Films with (110) faces that contain copper and their calculated work function, density of states near the Fermi level and surface energy

The following table holds 10 films with (110) faces that contain copper. For each of them the work function, density of states near the Fermi level and surface energy were calculated with PBEsol, and the program used was GPAW 26.7.0.

| crystal | crystal structure | film | work function (eV) | DOS within 0.2 eV of the Fermi level (states/eV per atom) | surface energy (J/m²) |
|---|---|---|---|---|---|
| AlCu(110) | P4/mmm | 14.0 Å | 4.52 | 0.3 | 1.198 |
| Al2CoCu(110) | P4/mmm | 6.0 Å | 4.79 | 0.6 | 1.799 |
| Zr2Cu(110) | I4/mmm | 11.3 Å | 3.90 | 1.0 | 1.907 |
| Al2CuAg(110) | P4mm | 9.9 Å | 4.43 | 0.4 | 1.228 |
| ScHfCu2(110) | P4/mmm | 9.0 Å | 3.80 | 1.1 | 1.628 |
| Cu(110) | fcc | 5.1 Å | 4.56 | 0.4 | 1.899 |
| LuInCu2(110) | Heusler | 4.6 Å | 3.73 | 0.5 | 1.390 |
| Al2CuRu(110) | P4/mmm | 4.3 Å | 4.77 | 0.6 | 1.897 |
| AlInCu(110) | Fmmm | 6.6 Å | 4.26 | 0.4 | 0.969 |
| Ti4CuAg(110) | P4/mmm | 4.1 Å | 3.95 | 1.7 | 2.009 |

There is a tendency for the surface energy and the density of states near the Fermi level to rise together: crystals with a higher surface energy usually have a higher density of states near the Fermi level. Cu(110) and ScHfCu2(110) go against the tendency. Although the surface energy of Cu(110) is higher (1.899 J/m² versus 1.628 J/m²), its density of states near the Fermi level is lower than that of ScHfCu2(110) (0.4 states/eV per atom versus 1.1 states/eV per atom). A similar surface energy does not guarantee a similar density of states near the Fermi level. Zr2Cu(110) has 1.907 J/m² and Cu(110) has 1.899 J/m², but their densities of states near the Fermi level are 1.0 states/eV per atom and 0.4 states/eV per atom.